Volume per atom and density of crystals of space group P6/mmm

This report covers 12 crystals of space group P6/mmm. Their volume per atom and density were obtained from PBE calculations carried out with the unnamed code. The mean atomic mass is included for reference and is simply worked out from the formula of each crystal.

| crystal | volume per atom (Å³) | mean atomic mass (u) | density (g/cm³) |
|---|---|---|---|
| Li2Si4P | 34.18 | 22.5 | 1.1 |
| BaMg2N2 | 32.22 | 42.8 | 2.2 |
| CrB3S2 | 17.94 | 24.8 | 2.3 |
| SiB5 | 8.23 | 13.7 | 2.8 |
| Y | 33.33 | 88.9 | 4.4 |
| KSi2Sb3 | 26.81 | 76.8 | 4.8 |
| Cd3Si | 28.80 | 91.3 | 5.3 |
| GaAs | 19.18 | 72.3 | 6.3 |
| Hf2NbN2 | 23.91 | 95.6 | 6.6 |
| MgHf2O | 21.40 | 99.3 | 7.7 |
| Gd3Ru | 24.88 | 143.2 | 9.6 |
| Pt2F3 | 14.65 | 89.4 | 10.1 |

Most crystals with a higher density also show a higher mean atomic mass, but this holds as a tendency rather than a rule. Compare SiB5 with BaMg2N2. Although SiB5 has a higher density (2.8 g/cm³ versus 2.2 g/cm³), its mean atomic mass is lower (13.7 u versus 42.8 u). The lower density of BaMg2N2 comes from the space its atoms fill. At 32.22 Å³ per atom, against 8.23 Å³ for SiB5, this more than offsets their greater mass. Another exception appears when GaAs is compared with Y. Although GaAs has the higher density of the two (6.3 g/cm³ versus 4.4 g/cm³), its mean atomic mass of 72.3 u is lower than the value of 88.9 u found for Y. Density is the mean atomic mass divided by the volume per atom. The heavier atoms of Y are spread over 33.33 Å³ each, against 19.18 Å³ for GaAs, so Y ends up less dense. As a rule, PBE overestimates volumes slightly, and the densities are therefore slightly underestimated.